## The volume per atom, maximum atomic spin moment and formation energy of crystals that contain lithium

Calculations with PBE in VASP give the volume per atom, maximum atomic spin moment and formation energy of 10 crystals that contain lithium, collected in the table.

| crystal | structure | volume per atom (Å³) | max. spin moment of an atom (μB) | formation energy (eV/atom) |
|---|---|---|---|---|
| Li4Fe3Ge | R32 | 14.3 | 2.5 | 0.192 |
| Li2VInO4 | P2/m | 10.3 | 1.8 | -1.917 |
| Ca2LiFe2 | C2/c | 22.6 | 2.4 | 0.361 |
| LiAl6Ni6 | P6/mmm | 13.1 | 0.0 | -0.518 |
| LiMn2AgO4 | P2/m | 11.2 | 3.6 | -1.398 |
| Sr4Li2Mn3P6 | Cmcm | 21.2 | 3.9 | -0.771 |
| LiMnPO4 | I-4 | 12.9 | 4.5 | -2.136 |
| NaLiNi6Ge4 | Immm | 14.3 | 0.0 | -0.257 |
| Li5Ni9P7 | P-6 | 12.2 | 0.0 | -0.654 |
| Li2MgNi | P-43m | 14.9 | 0.0 | -0.032 |

At the extremes of volume per atom lie Ca2LiFe2, with 22.6 Å³, and Li2VInO4, with 10.3 Å³. In most cases, the volume per atom is larger where the formation energy is higher. The trend does not hold for Li4Fe3Ge and Sr4Li2Mn3P6. Although the formation energy of Li4Fe3Ge is higher (0.192 eV/atom versus -0.771 eV/atom), its volume per atom, 14.3 Å³, is smaller than that of Sr4Li2Mn3P6, 21.2 Å³. The mean volume per atom is 11.5 Å³ among the 3 crystals that contain oxygen and 16.1 Å³ among the others. Not all of these crystals are known to be synthesisable, and calculations alone cannot settle the question. Some exist only on paper.